**Minimum optical phonon frequency and effective hole mass of crystals of four elements**

The table below lists the minimum optical phonon frequency and effective hole mass of 12 crystals of four elements, all calculated with r2SCAN in the unnamed code.

```
crystal,structure,min. optical phonon at Γ (cm⁻¹),hole mass (mₑ)
Be2SiSnP4,I-4,140,0.271
Sc2AlIn2N5,R3m,86,0.575
BaNa2SiS4,I-42m,84,1.292
TiGeP2O,Cc,80,0.536
YInCO,P6_3mc,59,0.531
CaTi2PbO6,P4mm,57,0.779
Al5SbAs3P,R3m,48,0.294
Mg2GaAgTe4,I-42m,40,0.394
AlIn4As2P3,R3m,36,0.157
Tl3AsSe2S,Cm,18,0.445
Ca2CdHgS4,P3m1,16,0.400
LaScIn2O6,P-6m2,-262,0.884
```

We could not find any clear connection between the effective hole mass and the minimum optical phonon frequency in these crystals. Be2SiSnP4 shows the highest minimum optical phonon frequency in this set, 140 cm⁻¹, and LaScIn2O6 the lowest, -262 cm⁻¹. Where the table gives a negative phonon frequency, the value is really imaginary, and this tells us that the structure as written is not stable.